The table gives band gap and ionisation energy of 7 films with (110) faces. These are calculated values, obtained with PBE in SIESTA 5.4.2. Before these calculations, the structures were relaxed with LDA.

```
crystal         crystal structure             film  band gap (eV)  ionisation energy (eV)
Cs2NaScF6(110)              Fm-3m            9.1 Å           6.29                     7.4
SiO2(110)                     I-4           18.5 Å           4.04                     7.9
ZnTe(110)             zinc blende            8.5 Å           2.39                     5.1
SiC(110)              zinc blende  9.2 Å, H-capped           2.03                     5.1
Sb4Te5Se(110)                C2/m            7.1 Å           0.53                     4.6
LuYN2(110)                 P4/mmm            4.7 Å           0.36                     2.4
ScInN2(110)                P4/mmm            4.5 Å           0.18                     3.6
```

- Cs2NaScF6(110) has the largest band gap in the table, at 6.29 eV. ScInN2(110) has the smallest, at 0.18 eV.
- The trend is positive. Crystals whose band gap is larger usually show a higher ionisation energy.
- Cs2NaScF6(110) and SiO2(110) do not fit. With 6.29 eV against 4.04 eV, Cs2NaScF6(110) has the larger band gap. Its ionisation energy, 7.4 eV, is nonetheless lower than that of SiO2(110), 7.9 eV.